Calculated minimum direct gaps for crystals that contain sulfur

Collected here are 19 crystals that contain sulfur together with their minimum direct gaps, as calculated in VASP with r2SCAN. The crystal structures had been relaxed beforehand with a different method, PBE. The mean atomic mass listed here follows from the formula and is not an outcome of the calculations.

| crystal | mean atomic mass (u) | minimum direct gap (eV) |
|---|---|---|
| Pb5Te4S (I4/mmm) | 157.8 | 0.72 |
| Cd4Te3S (P-4m2) | 108.1 | 0.96 |
| ZnPbTeS (Pmmn) | 108.1 | 0.58 |
| Cd2HgSeS2 (P3m1) | 94.8 | 0.33 |
| Cs2LaLuS4 (C2/m) | 88.5 | 2.70 |
| InS (I4/mcm) | 73.4 | 0.51 |
| CdS (rock salt) | 72.2 | 2.22 |
| ZnAg2SnS4 (I-42m) | 66.0 | 0.53 |
| CsFeS2 (Immm) | 63.2 | 1.58 |
| CuSbS2 (C2/c) | 62.4 | 1.31 |
| Na2LaLuS4 (C2/m) | 61.0 | 2.94 |
| Mg2Cd2SeS3 (Cmmm) | 56.1 | 0.53 |
| Y2GeS4 (I-4m2) | 54.1 | 1.57 |
| Y4S5O (Cm) | 53.2 | 2.63 |
| Y3BePS4 (P-43m) | 48.3 | 2.00 |
| CsLuS2O8 (C2/m) | 41.7 | 6.26 |
| Mg3Zn5S8 (Pm) | 41.0 | 2.97 |
| CaMgS2 (R-3m) | 32.1 | 4.22 |
| Mg8SeS7 (P3m1) | 31.1 | 3.25 |

Among these crystals, Cd2HgSeS2 has the smallest minimum direct gap, 0.33 eV, and CsLuS2O8 the largest, 6.26 eV. On the whole, the minimum direct gap is smaller where the mean atomic mass is higher, although the rule is not strict. One exception is Cs2LaLuS4, which has a higher mean atomic mass than Mg2Cd2SeS3 (88.5 u against 56.1 u) but a larger minimum direct gap (2.70 eV against 0.53 eV). The comparison of CsLuS2O8 with Mg3Zn5S8 shows that a similar mean atomic mass (41.7 u and 41.0 u) does not imply a similar minimum direct gap (6.26 eV and 2.97 eV).